**Crystals of space group Cmmm: maximum zone-centre phonon frequency without LO shift and minimum optical phonon frequency**

For 15 crystals of space group Cmmm we computed the maximum zone-centre phonon frequency without LO shift and minimum optical phonon frequency with PET-OMat-S in UPET 0.3.1, and the results are collected in the table.

<table>
<tr><th>crystal</th><th>max. phonon at Γ, no LO shift (cm⁻¹)</th><th>min. optical phonon at Γ (cm⁻¹)</th></tr>
<tr><td>Al4Ni3Pt</td><td>368.69</td><td>87.0</td></tr>
<tr><td>Zr2ZnInNi</td><td>246.40</td><td>82.0</td></tr>
<tr><td>Fe4Co3Pt</td><td>273.93</td><td>78.1</td></tr>
<tr><td>CrNiPdPt</td><td>252.15</td><td>75.7</td></tr>
<tr><td>CoNiF4</td><td>495.95</td><td>73.2</td></tr>
<tr><td>TaV3O8</td><td>813.73</td><td>66.9</td></tr>
<tr><td>GdGa2Cu</td><td>245.73</td><td>64.0</td></tr>
<tr><td>ZrMoS4</td><td>407.87</td><td>47.5</td></tr>
<tr><td>CrPbO4</td><td>655.59</td><td>26.2</td></tr>
<tr><td>TiTaGe2</td><td>276.81</td><td>-37.7</td></tr>
<tr><td>ZrSnSe4</td><td>221.67</td><td>-46.3</td></tr>
<tr><td>HfTiSe4</td><td>285.52</td><td>-54.9</td></tr>
<tr><td>Co3WSi8</td><td>372.23</td><td>-158.4</td></tr>
<tr><td>MnCrS4</td><td>341.37</td><td>-160.4</td></tr>
<tr><td>Hf3VO8</td><td>725.20</td><td>-213.2</td></tr>
</table>

- Knowing the maximum zone-centre phonon frequency without LO shift of a crystal in this table tells you little about its minimum optical phonon frequency.
- The 3 crystals that contain oxygen have a mean maximum zone-centre phonon frequency without LO shift of 731.51 cm⁻¹, the others one of 315.69 cm⁻¹.
- Among these crystals, ZrSnSe4 has the lowest maximum zone-centre phonon frequency without LO shift, 221.67 cm⁻¹, while TaV3O8 has the highest maximum zone-centre phonon frequency without LO shift, 813.73 cm⁻¹.

Negative values in the phonon frequency column are imaginary frequencies. Their presence shows that the structure, in the form given here, is not stable.